### Point defects in crystals that contain arsenic: substitution energy, change in volume per atom and distance to the site's neighbours

The substitution energy, change in volume per atom and distance to the site's neighbours given here for 13 point defects in crystals that contain arsenic were calculated, with PET-OMAD-S as the method and UPET as the code.

```
crystal	crystal structure	defect	substitution energy (eV)	change in volume (%)	mean distance to neighbours (Å)
Si3As4	P-43m	Sn-doped, cell of 28 atoms	0.9	1.635	2.58
AlGaBiAs	R3m	Cd-doped, cell of 28 atoms	0.6	0.697	2.74
In4AsP3	P-43m	Si-doped, cell of 32 atoms	1.4	0.495	2.55
Al4BSbAs4	Cm	Ge-doped, cell of 30 atoms	0.7	0.011	2.53
Ga2SbAs	R3m	Ge-doped, cell of 28 atoms	0.7	-0.068	2.45
ZrAs	P6_3/mmc	Si-doped, cell of 32 atoms	1.1	-0.087	2.75
In2AsP	P-4m2	Si-doped, cell of 32 atoms	1.3	-0.148	2.55
AlIn4Sb4As	R3m	Mg-doped, cell of 30 atoms	0.1	-0.230	2.76
SrCd2As2	P-3m1	Li-doped, cell of 30 atoms	-0.6	-0.659	2.70
Nb2AsP	Imm2	S-doped, cell of 36 atoms	-0.9	-0.732	2.54
Cu4SbAs	P4mm	P-doped, cell of 24 atoms	0.1	-0.922	2.56
SbAsTe2S	R3m	P-doped, cell of 35 atoms	0.4	-1.362	2.80
In3SbAs2	Cm	Ga-doped, cell of 24 atoms	-0.1	-1.680	2.58
```

Of all entries, P-doped SbAsTe2S has the largest distance to the site's neighbours (2.80 Å), while Ge-doped Ga2SbAs has the smallest (2.45 Å). For these crystals, knowing the change in volume per atom tells you little about the distance to the site's neighbours. Splitting the table helps here: 3 crystals contain phosphorus, with a mean distance to the site's neighbours of 2.55 Å, while the other crystals average 2.65 Å.